Crystals of space group R3: calculated mean nearest-neighbour distance, density of states near the Fermi level and band gap

For 14 crystals of space group R3, the mean nearest-neighbour distance, density of states near the Fermi level and band gap listed in the table are results of calculations carried out with VASP at the LDA level. As is usual for LDA, the calculated band gaps are likely to be smaller than measured values.

<table>
<tr><th>crystal</th><th>mean nearest-neighbour distance (Å)</th><th>DOS within 0.2 eV of the Fermi level (states/eV per atom)</th><th>band gap (eV)</th></tr>
<tr><td>Al4CuPt3</td><td>2.538</td><td>0.237</td><td>0.0</td></tr>
<tr><td>Ni3RuSi3Ge</td><td>2.364</td><td>0.346</td><td>0.0</td></tr>
<tr><td>Al4Pt3Rh</td><td>2.538</td><td>0.449</td><td>0.0</td></tr>
<tr><td>Ge7C</td><td>2.166</td><td>0.208</td><td>0.0</td></tr>
<tr><td>SiGe7</td><td>2.414</td><td>0.171</td><td>0.0</td></tr>
<tr><td>Fe3RuSn4</td><td>2.579</td><td>0.936</td><td>0.0</td></tr>
<tr><td>HfTiPd2O6</td><td>1.995</td><td>0.509</td><td>0.0</td></tr>
<tr><td>Co3RuSi3Ge</td><td>2.315</td><td>0.713</td><td>0.0</td></tr>
<tr><td>In4AgAu3</td><td>2.784</td><td>0.273</td><td>0.0</td></tr>
<tr><td>Fe3RuPb4</td><td>2.604</td><td>1.049</td><td>0.0</td></tr>
<tr><td>HfTiFe2O6</td><td>1.943</td><td>0.610</td><td>0.0</td></tr>
<tr><td>Li2NbOsS6</td><td>2.340</td><td>0.649</td><td>0.0</td></tr>
<tr><td>Ir3RuSi3Ge</td><td>2.488</td><td>0.543</td><td>0.0</td></tr>
<tr><td>AgAu3Sn4</td><td>2.815</td><td>0.432</td><td>0.0</td></tr>
</table>

Within this table, the mean nearest-neighbour distance and the density of states near the Fermi level show no clear relation to each other. At one end of the range of mean nearest-neighbour distances stands AgAu3Sn4 with 2.815 Å, at the other HfTiFe2O6 with 1.943 Å.